The following table holds the lattice parameter a and electronic permittivity of 6 crystals of space group P-6m2 that contain selenium. The values come from calculations in VASP with PBE. The mean atomic mass requires no calculation. It is fixed by the formula.

<table>
<tr><th>crystal</th><th>a (Å)</th><th>mean atomic mass (u)</th><th>electronic relative permittivity</th></tr>
<tr><td>Y2MgSe4</td><td>4.8248</td><td>74.00</td><td>5.57</td></tr>
<tr><td>Y2Te2Se</td><td>4.6122</td><td>102.40</td><td>7.46</td></tr>
<tr><td>YHSe</td><td>3.8438</td><td>56.30</td><td>8.78</td></tr>
<tr><td>La2Se2S</td><td>4.6346</td><td>93.56</td><td>5.93</td></tr>
<tr><td>Ca2SeS</td><td>4.9291</td><td>47.80</td><td>4.17</td></tr>
<tr><td>Ca3Se2S</td><td>4.0952</td><td>51.71</td><td>5.41</td></tr>
</table>

Ordering the crystals by mean atomic mass shows that the electronic permittivity is generally higher where the mean atomic mass is higher. The tendency does not hold for La2Se2S compared with YHSe. Although the mean atomic mass of La2Se2S is higher, at 93.56 u against 56.30 u, its electronic permittivity of 5.93 is lower than the 8.78 of YHSe.